Calculated values: maximum zone-centre phonon frequency without LO shift, bulk modulus, Debye temperature and c-axis lattice thermal conductivity at 300 K of crystals of space group P3m1

For 7 crystals of space group P3m1, the maximum zone-centre phonon frequency without LO shift, bulk modulus, Debye temperature and c-axis lattice thermal conductivity at 300 K were computed with PET-MAD-S 1.6 using UPET, and the results are given in the table.

| crystal | max. phonon at Γ, no LO shift (cm⁻¹) | bulk modulus (GPa) | elastic Debye temperature (K) | c-axis lattice thermal conductivity at 300 K (W/(m K)) |
|---|---|---|---|---|
| ZnHgS2 | 323 | 62.7 | 216.0 | 1.0 |
| ScAlAs2 | 335 | 61.6 | 209.9 | 4.4 |
| Zn3Cd3Se2S4 | 336 | 60.9 | 245.3 | 6.0 |
| Al6SbAs3P2 | 448 | 68.6 | 390.5 | 16.4 |
| Al3Ga3AsP5 | 470 | 78.1 | 444.6 | 31.8 |
| Al2SbAs | 351 | 58.4 | 317.2 | 32.2 |
| ScIn5N6 | 623 | 138.0 | 388.7 | 32.2 |

Across the table, the maximum zone-centre phonon frequency without LO shift is usually higher where the Debye temperature is higher. The tendency does not hold for ZnHgS2 and ScAlAs2: ZnHgS2 has the higher Debye temperature of the two, 216.0 K against 209.9 K, but its maximum zone-centre phonon frequency without LO shift, 323 cm⁻¹, is lower than that of ScAlAs2, 335 cm⁻¹.